Numerical results for films that contain rhodium: maximum atomic spin moment, work function and mean nearest-neighbour distance

Listed below are 13 films that contain rhodium with their maximum atomic spin moment, work function and mean nearest-neighbour distance, calculated in the unnamed plane-wave code at the PBEsol level.

```
crystal              crystal structure                     film  max. spin moment of an atom (μB)  work function (eV)  mean nearest-neighbour distance (Å)
Ti2Co3Rh3(111)                       –   8 Å, Rh at the surface                              0.47               5.096                                2.476
KNaRhF6(10-10)                       –  10 Å, Na at the surface                              0.51               6.185                                2.047
K2RhF6(10-10)                        –   10 Å, K at the surface                              0.52               5.280                                2.096
RbKRhF6(10-10)                       –  10 Å, Rb at the surface                              0.53               4.856                                2.110
CoRh2Ru(001)                         –   8 Å, Ru at the surface                              1.38               5.213                                2.522
AlCoRh2(100)                         –   8 Å, Al at the surface                              1.67               4.911                                2.523
CoRh4(311)                           –  11 Å, Co at the surface                              1.91               4.604                                2.546
CoRh(010)                         Amm2                    3.7 Å                              1.94               4.917                                2.400
Co3Rh(311)                  Cu3Au type                    6.5 Å                              1.95               4.687                                2.392
CoPt2Rh(010)                      C2/m                    6.7 Å                              2.06               4.919                                2.539
Ti3Mn3Rh3Ge2Pb(110)                  –  13 Å, Pb at the surface                              2.60               4.113                                2.536
Ti3Mn3Rh3SiGe2(110)                  –  13 Å, Si at the surface                              2.70               4.529                                2.515
AlFe2Rh(110)                         –   8 Å, Rh at the surface                              2.96               4.696                                2.517
```

Ordering the crystals by work function shows that the maximum atomic spin moment is generally smaller where the work function is larger. Compared with RbKRhF6(10-10), CoPt2Rh(010) has a larger work function (4.919 eV against 4.856 eV) but a maximum atomic spin moment that is larger (2.06 μB against 0.53 μB). This pair runs against the tendency. A similar work function does not imply a similar maximum atomic spin moment: Co3Rh(311) has 4.687 eV and 1.95 μB, AlFe2Rh(110) has 4.696 eV and 2.96 μB.